This table gives defect formation energy and maximum shift of a host atom for 6 carbon interstitials in crystals that contain ruthenium. The values are not measured. They were calculated with PET-OMat-S, using UPET.

```
crystal,crystal structure,defect,defect formation energy (eV),max. shift of a host atom (Å)
Ru,fcc,"C interstitial, cell of 28 atoms",0.449,0.103
Sc3AuRu2,P4/mmm,"C interstitial, cell of 25 atoms",0.489,0.198
CuAgRu,I4mm,"C interstitial, cell of 28 atoms",3.474,0.251
Al6CoNi3Ru2,Cmmm,"C interstitial, cell of 37 atoms",2.551,0.339
TiNbAl2Ru4,R-3m,"C interstitial, cell of 33 atoms",1.414,0.411
RuReB4,P-6m2,"C interstitial, cell of 25 atoms",5.291,0.873
```

In general, the maximum shift of a host atom is larger where the defect formation energy is higher, although there are exceptions. Compare the C interstitial in CuAgRu and the C interstitial in TiNbAl2Ru4. The C interstitial in CuAgRu has the higher defect formation energy, 3.474 eV against 1.414 eV. Its maximum shift of a host atom, however, is smaller: 0.251 Å against 0.411 Å. Of all crystals in the table, the C interstitial in RuReB4 has the highest defect formation energy and the C interstitial in Ru the lowest.

The energies below describe neutral defects. Any atom added or removed is exchanged with the pure element.